The table below lists the mean nearest-neighbour distance and surface energy of 9 films with (010) faces, calculated with EAM in LAMMPS.

| crystal | crystal structure | film | mean nearest-neighbour distance (Å) | surface energy (J/m²) |
|---|---|---|---|---|
| WMo2(010) | Fmmm | 8.9 Å | 2.711 | 2.31 |
| TaW(010) | Cmmm | 9.2 Å | 2.756 | 2.26 |
| TaWMo(010) | Fmm2 | 9.2 Å | 2.736 | 2.25 |
| ZrNi(010) | Cmcm | 14.8 Å | 2.622 | 2.03 |
| AgW3(010) | Cmmm | 4.4 Å | 2.709 | 2.02 |
| TiW2(010) | Cmmm | 20.2 Å | 2.741 | 1.84 |
| FeCo(010) | Cmmm | 4.0 Å | 2.425 | 1.80 |
| Fe3Co(010) | Immm | 7.9 Å | 2.445 | 1.61 |
| Al2Cu(010) | Cmmm | 11.6 Å | 2.609 | 1.30 |

In most cases a crystal with a larger mean nearest-neighbour distance than another also has a higher surface energy. WMo2(010) and TiW2(010) break the rule: TiW2(010) has a larger mean nearest-neighbour distance (2.741 Å against 2.711 Å) and still a lower surface energy (1.84 J/m² against 2.31 J/m²). The highest surface energy in the table belongs to WMo2(010) (2.31 J/m²), the lowest to Al2Cu(010) (1.30 J/m²).